The following table summarises calculated maximum atomic spin moment and maximum gap near the Fermi level for 11 point defects in crystals that contain nitrogen, obtained with r2SCAN+D4 in the unnamed plane-wave code. The geometries were taken from an earlier relaxation with r2SCAN.

```
crystal	crystal structure	defect	max. spin moment of an atom (μB)	max. gap near the Fermi level (eV)
Ba2ZnAsN	P2_1/m	N interstitial, cell of 31 atoms	0.22	0.6
NaCNO	R3m	Na vacancy, cell of 51 atoms	0.04	5.1
Al2Ga3InN6	Cm	C-doped, cell of 36 atoms	0.35	1.3
LiNO3	R-3c	N interstitial, cell of 31 atoms	0.19	1.4
Li2PNO2	Cmc2_1	12.5% C	0.37	4.0
GaN	zinc blende	Ga vacancy, cell of 31 atoms	0.50	1.2
Al2InN3	Cm	far pair of C dopants, cell of 36 atoms	0.39	1.0
AlN	wurtzite	N interstitial, cell of 49 atoms	0.30	2.4
InAlN2	I-42d	In vacancy, cell of 31 atoms	0.18	0.4
GaAl3N4	Pm	Cd-doped, cell of 32 atoms	0.40	3.2
AlGa2N3	Cm	N vacancy (site 6 of 6), cell of 35 atoms	0.07	2.3
```

Of the crystals listed, the Ga vacancy in GaN has the largest maximum atomic spin moment (0.50 μB), while the smallest maximum atomic spin moment belongs to the Na vacancy in NaCNO (0.04 μB). Within this set, the maximum atomic spin moment of a crystal gives little indication of its maximum gap near the Fermi level.